Crystals that contain oxygen: band gaps

Here we compare 11 crystals that contain oxygen. We calculate their band gaps with PBE0@PBE, using GPAW. Before these calculations, we relax the crystal structures with PBEsol. Unlike the other columns, the mean atomic mass is not a calculated result but follows from the formula.

```
crystal            band gap (eV)  mean atomic mass (u)
LiAg7O4 (C2/m)              2.16                  68.8
WO3 (P4/nmm)                2.83                  58.0
Rh2O3 (R-3c)                2.85                  50.8
TaBiO4 (C2/c)               5.07                  75.7
TaAl2SbO8 (Cm)              5.44                  40.4
MgAl3GaCdO8 (R3m)           5.54                  29.7
Sr2ZrSnO6 (P4/m)            5.94                  48.1
Ba2TaAlO6 (Fm-3m)           6.19                  57.9
K2MgHfO4 (C2/m)             6.35                  43.1
K3NaS2O8 (P-3m1)            8.22                  23.7
SiO2 (rutile)               8.26                  20.0
```

Of all entries, SiO2 shows the largest band gap (8.26 eV), while LiAg7O4 shows the smallest band gap (2.16 eV). Where the mean atomic mass is higher, the band gap tends to be smaller. The tendency fails for Ba2TaAlO6 against TaAl2SbO8: the mean atomic mass of Ba2TaAlO6 is higher (57.9 u versus 40.4 u), and still its band gap is larger (6.19 eV versus 5.44 eV). Another exception appears when we compare TaBiO4 with WO3. Although TaBiO4 shows the higher mean atomic mass (75.7 u against 58.0 u for WO3), its band gap is larger, with 5.07 eV against 2.83 eV. For WO3 and Ba2TaAlO6, the mean atomic mass is almost equal at 58.0 u and 57.9 u, whereas the band gap comes to 2.83 eV and 6.19 eV.

Calculations of this kind do not tell us whether all of these crystals can be made. Some of them exist only on paper.